Table of calculated density of states near the Fermi level and work function for films that contain tantalum

All values of density of states near the Fermi level and work function in the table refer to 18 films that contain tantalum and were computed with the unnamed code at the r2SCAN+SOC level. The crystal structures used in these calculations had previously been relaxed at the PBE level.

<table>
<tr><th>crystal</th><th>crystal structure</th><th>film</th><th>DOS within 0.2 eV of the Fermi level (states/eV per atom)</th><th>work function (eV)</th></tr>
<tr><td>TaWSi2GeSn(100)</td><td>–</td><td>8 Å, Sn at the surface</td><td>0.52</td><td>4.66</td></tr>
<tr><td>TiTaN2(10-10)</td><td>P-3m1</td><td>7.6 Å</td><td>0.54</td><td>4.13</td></tr>
<tr><td>TaWSi2GeC(100)</td><td>–</td><td>8 Å, C at the surface</td><td>0.48</td><td>4.57</td></tr>
<tr><td>Ta4Nb3Mo11(100)</td><td>–</td><td>8 Å, Ta at the surface</td><td>0.89</td><td>3.79</td></tr>
<tr><td>TaSi2(0001)</td><td>P6_222</td><td>6.6 Å</td><td>0.79</td><td>4.23</td></tr>
<tr><td>TaWMo2(010)</td><td>Cmm2</td><td>9.1 Å</td><td>0.71</td><td>4.72</td></tr>
<tr><td>Ta3Mo2Si10(0001)</td><td>–</td><td>11 Å, Mo at the surface</td><td>0.49</td><td>4.43</td></tr>
<tr><td>TaN(11-20)</td><td>WC type</td><td>13.3 Å</td><td>0.34</td><td>4.58</td></tr>
<tr><td>TaMoCN(11-20)</td><td>P3m1</td><td>4.4 Å</td><td>0.37</td><td>4.01</td></tr>
<tr><td>TaW2N3(11-20)</td><td>P-6m2</td><td>8.7 Å</td><td>0.43</td><td>4.54</td></tr>
<tr><td>Ti2Ta3Si10(0001)</td><td>–</td><td>11 Å, Ti at the surface</td><td>0.68</td><td>3.92</td></tr>
<tr><td>Ta3Nb2Si10(0001)</td><td>–</td><td>11 Å, Nb at the surface</td><td>0.67</td><td>4.08</td></tr>
<tr><td>TaNb2N3(10-10)</td><td>–</td><td>8 Å, Ta at the surface</td><td>0.46</td><td>4.07</td></tr>
<tr><td>HfTaC2(11-20)</td><td>R-3m</td><td>9.7 Å</td><td>0.36</td><td>3.68</td></tr>
<tr><td>Ta2NbGe6(001)</td><td>C222</td><td>6.8 Å</td><td>0.85</td><td>4.43</td></tr>
<tr><td>TaWSi2Ge2(100)</td><td>–</td><td>8 Å, Ge at the surface</td><td>0.60</td><td>4.43</td></tr>
<tr><td>TiTaAl4(010)</td><td>Amm2</td><td>7.9 Å</td><td>0.46</td><td>4.37</td></tr>
<tr><td>TaPtWSi2Ge(100)</td><td>–</td><td>8 Å, Pt at the surface</td><td>0.61</td><td>4.83</td></tr>
</table>

Comparing the work function with the density of states near the Fermi level, we find no clear trend in this table.